We calculated the distance to the site's neighbours and change in volume per atom of 9 point defects in crystals that contain germanium with PBE in GPAW 26.7.0. The results are collected in the table below.

```
crystal   crystal structure                      defect  mean distance to neighbours (Å)  change in volume (%)
Hf5Ge3             P6_3/mcm                    16.7% Al                           2.9457                  0.80
Si11Ge                P-4m2                    9.09% Al                           2.4952                  2.25
Ta2NbGe6               C222  Al-doped, cell of 36 atoms                           2.8020                 -0.08
Ge                 P6_3/mmc                    12.5% Ga                           2.5165                  0.38
SiGe7                  P3m1  As-doped, cell of 32 atoms                           2.5646                  1.21
Ge7Sn                  Pmm2  As-doped, cell of 32 atoms                           2.5593                 -0.39
CoGe                  P2_13  Si-doped, cell of 32 atoms                           2.6325                 -0.78
SiGe3                    Cm                    11.1% Ga                           2.4906                  0.43
Ge2Sn                  P3m1   P-doped, cell of 24 atoms                           2.4839                 -1.83
```

In this table, the change in volume per atom and the distance to the site's neighbours show no clear relation. The mean distance to the site's neighbours is 2.5168 Å for the 3 crystals that contain silicon and 2.6566 Å for the crystals that do not. Of all crystals in the table, Hf5Ge3 with 16.7% Al has the largest distance to the site's neighbours and P-doped Ge2Sn the smallest.